Listed below are the lattice parameter c, mean nearest-neighbour distance, elastic constant C13 and Young's modulus of 6 crystals with the wurtzite structure. The numbers come from calculations with MACE-MPA-0+D3(BJ) as the method and MACE 0.3.16 as the code.

```
crystal,c (Å),mean nearest-neighbour distance (Å),C13 (GPa),Young's modulus (GPa)
BN,4.166,1.553,144.05,788.1
AlN,4.964,1.890,98.37,269.5
BP,5.280,1.950,42.30,253.0
BAs,5.607,2.075,96.43,210.0
ZnS,6.236,2.332,45.16,80.6
CdTe,7.589,2.835,25.44,28.2
```

The elastic constant C13 and the Young's modulus move mostly in the same direction: a higher elastic constant C13 usually goes with a higher Young's modulus. BAs and BP go against this tendency: BAs has the higher elastic constant C13 (96.43 GPa against 42.30 GPa), yet its Young's modulus is lower, 210.0 GPa against 253.0 GPa. The highest elastic constant C13 in this set belongs to BN (144.05 GPa) and the lowest to CdTe (25.44 GPa). A mean elastic constant C13 of 94.26 GPa is found for the 3 crystals that contain boron, compared with 56.32 GPa for all others. Replacing one element by the next in its group, as in BN 144.05 GPa, BP 42.30 GPa, BAs 96.43 GPa, changes the elastic constant C13 without a consistent direction.